### Calculation record: minimum direct gap and electron affinity of sheets that contain germanium

The table lists the calculated minimum direct gap and electron affinity of 16 sheets that contain germanium. All values were obtained with PBE+D3(BJ) in GPAW.

```
crystal            form  minimum direct gap (eV)  electron affinity (eV)
GeSnSe2S2      3 layers                     0.35                   5.527
CdGeI6     single layer                     0.37                   5.710
GePbAs2        2 layers                     0.39                   4.513
GeSn3Se8       2 layers                     0.40                   5.496
ZrGeTe4    single layer                     0.70                   4.004
SiGe2P3        2 layers                     0.99                   4.132
SiGeP2         2 layers                     1.01                   4.086
ZnGeBr6        2 layers                     1.41                   5.497
Ge2CO2         3 layers                     1.48                   5.954
MgGeBr6    single layer                     1.59                   5.508
GeS2       single layer                     1.65                   4.176
GeP        single layer                     1.78                   3.955
SiGe5P6    single layer                     1.81                   3.995
GeAsSe     single layer                     1.93                   3.743
CdGeI4         2 layers                     2.39                   3.956
NaGeI3     single layer                     2.89                   3.173
```

Crystals with a larger minimum direct gap tend to have a smaller electron affinity. The tendency does not hold for Ge2CO2 compared with GePbAs2. Although the minimum direct gap of Ge2CO2 is larger, at 1.48 eV against 0.39 eV, its electron affinity of 5.954 eV is larger than the 4.513 eV of GePbAs2. The comparison of MgGeBr6 with ZrGeTe4 gives a further exception. Although the minimum direct gap of MgGeBr6 is larger (1.59 eV against 0.70 eV), its electron affinity is larger than that of ZrGeTe4 (5.508 eV against 4.004 eV). Ge2CO2 shows the largest electron affinity in the table, 5.954 eV. The smallest electron affinity, 3.173 eV, belongs to NaGeI3.